## Ionisation energy, electron affinity and minimum direct gap for a set of films with (11-20) faces

The table below lists the calculated ionisation energy, electron affinity and minimum direct gap of 12 films with (11-20) faces, obtained with LDA in VASP. The crystal structures used here had previously been relaxed with PBE.

\begin{tabular}{lrrrrr}
\hline
crystal & crystal structure & film & ionisation energy (eV) & electron affinity (eV) & minimum direct gap (eV) \\
\hline
InCuO2(11-20) & P6\_3/mmc & 8.4 Å & 5.1 & 4.85 & 0.2 \\
Bi(11-20) & R-3m & 6.9 Å & 4.7 & 4.54 & 0.4 \\
BeSnAs2(11-20) & R3m & 8.0 Å & 5.1 & 4.79 & 0.4 \\
Sc3InN4(11-20) & R-3m & 8.1 Å & 4.1 & 3.60 & 0.5 \\
LiGaSe2(11-20) & R3m & 10.1 Å & 5.8 & 4.93 & 0.9 \\
B2PN(11-20) & R3m & 5.8 Å & 5.6 & 4.49 & 1.1 \\
CaMg2Bi2(11-20) & P-3m1 & 4.8 Å & 4.8 & 3.56 & 1.2 \\
HgCdSe2(11-20) & P3m1 & 6.6 Å & 5.9 & 4.71 & 1.2 \\
Al3GaInAs5(11-20) & R3m & 8.2 Å & 5.4 & 4.31 & 1.3 \\
GaIn2SbAs2(11-20) & P3m1 & 4.4 Å & 5.2 & 4.03 & 1.5 \\
AlN(11-20) & wurtzite & 7.8 Å & 6.0 & 3.27 & 2.7 \\
ScAlO3(11-20) & R3c & 7.6 Å & 7.0 & 3.33 & 3.6 \\
\hline
\end{tabular}

At the top of the range stands ScAlO3(11-20), with a minimum direct gap of 3.6 eV. At the bottom stands InCuO2(11-20), with 0.2 eV. As a rule, though not without exceptions, a larger minimum direct gap goes with a smaller electron affinity in this table. Compare HgCdSe2(11-20) with Sc3InN4(11-20). With 1.2 eV against 0.5 eV, HgCdSe2(11-20) has the larger minimum direct gap, and still its electron affinity is larger: 4.71 eV against 3.60 eV. We find a further exception in LiGaSe2(11-20) and Bi(11-20). Although LiGaSe2(11-20) has the larger minimum direct gap of the two, 0.9 eV compared with 0.4 eV, its electron affinity (4.93 eV) is larger than that of Bi(11-20) (4.54 eV). If only the 3 crystals that contain aluminium are taken, the mean minimum direct gap is 2.5 eV. Without them it is 0.8 eV.